Computed ionisation energy, band gap and electron affinity across sheets that contain indium

The table below lists the ionisation energy, band gap and electron affinity of 6 sheets that contain indium, all calculated with PBEsol+D3(BJ) in GPAW. We started from structures that had been relaxed with PBE+D3(BJ).

| crystal | form | ionisation energy (eV) | band gap (eV) | electron affinity (eV) |
|---|---|---|---|---|
| InCuTe2 | single layer | 4.5 | 0.9 | 3.6 |
| GaInSe2 | 4 layers | 5.1 | 0.6 | 4.5 |
| InTe | single layer | 5.5 | 1.6 | 3.9 |
| InSe | parallel, Se over Se | 5.6 | 1.2 | 4.4 |
| GaIn3Se3S | single layer | 6.1 | 1.6 | 4.5 |
| InS | parallel, S over S | 6.1 | 1.4 | 4.7 |

Crystals with a larger band gap tend to have a higher ionisation energy as well, though not in every case. One exception is InTe. Its band gap is larger than that of InS (1.6 eV against 1.4 eV), yet its ionisation energy is lower (5.5 eV against 6.1 eV).